# Calculated Debye temperature, maximum zone-centre phonon frequency without LO shift and estimated Vickers hardness for crystals that contain phosphorus

For 19 crystals that contain phosphorus, the Debye temperature, maximum zone-centre phonon frequency without LO shift and estimated Vickers hardness were computed at the GFN1-xTB level in tblite 0.8.0 and are listed here.

```
crystal      structure  elastic Debye temperature (K)  max. phonon at Γ, no LO shift (cm⁻¹)  estimated Vickers hardness (GPa)
B2PN            Pmn2_1                         1228.5                                 961.7                              28.4
B2PN               R3m                         1175.6                                 953.3                              25.8
B5P4N              R3m                          985.7                                 929.0                              19.5
B4AsP3             R3m                          869.2                                 773.7                              20.2
Al3BAs2P2         Pmm2                          424.8                                 563.9                               5.8
Al3AsP2             Cm                          418.9                                 407.1                               5.2
Al5InP6           C222                          417.1                                 394.7                               5.1
Al2AsP              Pm                          391.9                                 410.6                               5.0
Al2AsP              Cm                          391.1                                 405.6                               5.0
Al4SbP3           Amm2                          386.2                                 415.7                               4.9
Al2Ga3As2P3        R3m                          355.5                                 417.7                               5.2
Al2Ga4As3P3         Pm                          334.9                                 380.0                               4.9
AlInP2             R3m                          333.4                                 373.1                               4.5
Al5InAs4P2        Pmm2                          308.5                                 403.9                               3.9
In5AsP4            I-4                          241.6                                 347.7                               3.4
In4AsP3           Amm2                          238.5                                 330.8                               3.3
Al2In3As3P2        R3m                          234.4                                 394.1                               2.9
In5SbP4            I-4                          225.4                                 345.5                               3.1
In8As5P3            Pm                          203.6                                 338.2                               2.7
```

On the whole, the estimated Vickers hardness tended to be higher where the maximum zone-centre phonon frequency without LO shift was higher. An exception to this was found in Al4SbP3 compared with Al5InP6: 415.7 cm⁻¹ against 394.7 cm⁻¹ for the maximum zone-centre phonon frequency without LO shift, which is higher for Al4SbP3, but 4.9 GPa against 5.1 GPa for the estimated Vickers hardness, which is lower for Al4SbP3. Likewise, Al2In3As3P2 had a higher maximum zone-centre phonon frequency without LO shift than In5AsP4, 394.1 cm⁻¹ as opposed to 347.7 cm⁻¹, while the estimated Vickers hardness of Al2In3As3P2 was lower than that of In5AsP4, 2.9 GPa as opposed to 3.4 GPa.

These calculations said nothing about whether each crystal can be made. Some are known only on paper.